**Computed Poisson's ratio and Debye temperature for crystals that contain sulfur**

We calculate the Poisson's ratio and Debye temperature of 9 crystals that contain sulfur with SevenNet-0+D3(BJ), using SevenNet, and collect the values in the table below.

| crystal | structure | Poisson's ratio | elastic Debye temperature (K) |
|---|---|---|---|
| CsRbS | P4/nmm | 0.3440 | 122 |
| Li3PSe3S | Cm | 0.4037 | 155 |
| Cd4TeSeS2 | P3m1 | 0.3969 | 159 |
| In2CuAgS4 | Ama2 | 0.4077 | 183 |
| Zn5HgSe2S4 | Cm | 0.3495 | 249 |
| ZrTi3S4O4 | Cm | 0.2839 | 273 |
| Al2GaInS6 | R3 | 0.3309 | 372 |
| Ge4SN4O | Cm | 0.2060 | 433 |
| Li8Ge2SO7 | Pm | 0.2814 | 528 |

The table shows a tendency for the Debye temperature to decrease as the Poisson's ratio increases. The tendency does not hold between In2CuAgS4 and CsRbS: the Poisson's ratio is 0.4077 for In2CuAgS4 and 0.3440 for CsRbS, but the Debye temperature is 183 K for In2CuAgS4 and 122 K for CsRbS, so In2CuAgS4 has the higher Debye temperature. ZrTi3S4O4 and Li8Ge2SO7 have nearly the same Poisson's ratio (0.2839 and 0.2814) but clearly different values of the Debye temperature (273 K and 528 K).